Comparison of minimum direct gaps across crystals that contain sulfur

The values of minimum direct gaps shown here for 8 crystals that contain sulfur come from LDA (VWN) calculations carried out in FLEUR MaX-R8.1. For the structures, we used geometries relaxed with rVV10. The mean atomic mass depends only on the formula, so it is not an outcome of the calculations.

| crystal | minimum direct gap (eV) | mean atomic mass (u) |
|---|---|---|
| Ge2SeS (Pmc2_1) | 1.191 | 64.07 |
| Mo2SeS3 (P3m1) | 1.149 | 61.18 |
| SnS2 (R-3m) | 1.106 | 60.94 |
| Sc2Ge2S5 (P-3m1) | 0.949 | 43.94 |
| WMoSe3S (P3m1) | 0.837 | 91.46 |
| Sn2SeS (Amm2) | 0.436 | 87.11 |
| Hf3TiS8 (P-3m1) | 0.386 | 69.98 |
| Pb2SeS (P4/nmm) | 0.343 | 131.36 |

Ge2SeS has the largest minimum direct gap in the table, at 1.191 eV, while Pb2SeS has the smallest minimum direct gap, at 0.343 eV. Broadly speaking, crystals whose mean atomic mass is higher mostly have a smaller minimum direct gap. This does not hold for Ge2SeS and Sc2Ge2S5. The mean atomic mass of Ge2SeS is higher (64.07 u against 43.94 u), but its minimum direct gap of 1.191 eV is larger than the 0.949 eV of Sc2Ge2S5.